## Results for crystals of space group Cm: formation energy and Young's modulus

In this round I calculated formation energy and Young's modulus for 10 crystals of space group Cm using UPET with PET-MAD-S 1.6, and I list the values here.

| crystal | formation energy (eV/atom) | Young's modulus (GPa) |
|---|---|---|
| Ta3NbN5 | −1.28 | 329 |
| Si9Ge | 0.00 | 135 |
| In6PN5 | −0.08 | 124 |
| Si4Ge5Sn2C | 0.24 | 110 |
| AlGa2InSb4 | −0.22 | 67 |
| GaGeSn2 | 0.19 | 57 |
| Hg2SeS | −0.24 | 38 |
| Cd5Hg5Se8S2 | −0.51 | 37 |
| Cd6TeSe4S | −0.73 | 37 |
| Ag2SbPS6 | −0.17 | 20 |

I find the highest formation energy for Si4Ge5Sn2C, at 0.24 eV/atom, and the lowest formation energy for Ta3NbN5, at −1.28 eV/atom. I see no clear relation between Young's modulus and formation energy in this table. For the 3 entries that contain germanium, I get a mean formation energy of 0.14 eV/atom. The other crystals give a mean of −0.46 eV/atom.